### Crystals of space group Fm-3m that contain oxygen: band gaps

The band gaps in this table come from vdW-DF-cx calculations in SIESTA and cover 7 crystals of space group Fm-3m that contain oxygen. All structures come from an earlier relaxation with r2SCAN. Mean atomic masses are not from the calculations but from the formulas.

| crystal | band gap (eV) | mean atomic mass (u) |
|---|---|---|
| BaCaHf2O6 | 3.56 | 63.04 |
| BaCaZr2O6 | 3.15 | 45.59 |
| BaCaTi2O6 | 1.81 | 36.91 |
| Sr2NiWO6 | 0.87 | 51.38 |
| La2TiNiO6 | 0.83 | 48.04 |
| La2TiFeO6 | 0.00 | 47.75 |
| Sr2CoWO6 | 0.00 | 51.40 |

Mean atomic mass does not follow band gap in any obvious way in these data.